Values of maximum shift of a host atom and defect formation energy calculated for point defects in crystals that contain indium

We calculated the maximum shift of a host atom and defect formation energy of 13 point defects in crystals that contain indium with PET-OMAD-S in UPET and list the results below.

```
crystal     crystal structure                                                                       defect  max. shift of a host atom (Å)  defect formation energy (eV)
YIn3N4                  Pm-3m                                   N vacancy (next to 6 In), cell of 31 atoms                           0.04                           1.1
In2Ag9Sn                 Cmmm                                                 In vacancy, cell of 23 atoms                           0.06                           1.2
Ga2In2AsP3                R3m                                           P-on-As antisite, cell of 32 atoms                           0.08                          −0.2
YSc2InN4                 P2/m                            In-on-Sc antisite (site 1 of 2), cell of 32 atoms                           0.08                           4.7
InAlN2                    R3m                                          Al-on-In antisite, cell of 28 atoms                           0.22                          −3.2
AlGa2InSe6                 R3                                   Ga vacancy (site 2 of 2), cell of 29 atoms                           0.22                           3.1
Ga5In3As8                Amm2                                   Ga vacancy (site 3 of 3), cell of 31 atoms                           0.35                           3.0
La4InTe3               I4/mmm                                            In interstitial, cell of 33 atoms                           0.47                           1.8
In2AsN                    R3m                                                 As vacancy, cell of 27 atoms                           0.47                          −0.3
In3AsP2                  P3m1                                   In vacancy (site 6 of 6), cell of 35 atoms                           0.50                           3.9
InN                    I4/mmm  In interstitial, −0.75% biaxial strain in the (001) plane, cell of 33 atoms                           0.55                           6.9
InC                 rock salt                                            In interstitial, cell of 33 atoms                           0.56                           3.6
GaInTe2                  R-3m                                            Ga interstitial, cell of 29 atoms                           1.13                           0.9
```

No crystal in the table exceeds the Ga interstitial in GaInTe2 in maximum shift of a host atom, at 1.13 Å, and none falls below the N vacancy in YIn3N4, at 0.04 Å. Ranked by maximum shift of a host atom, the crystals show no orderly sequence in defect formation energy.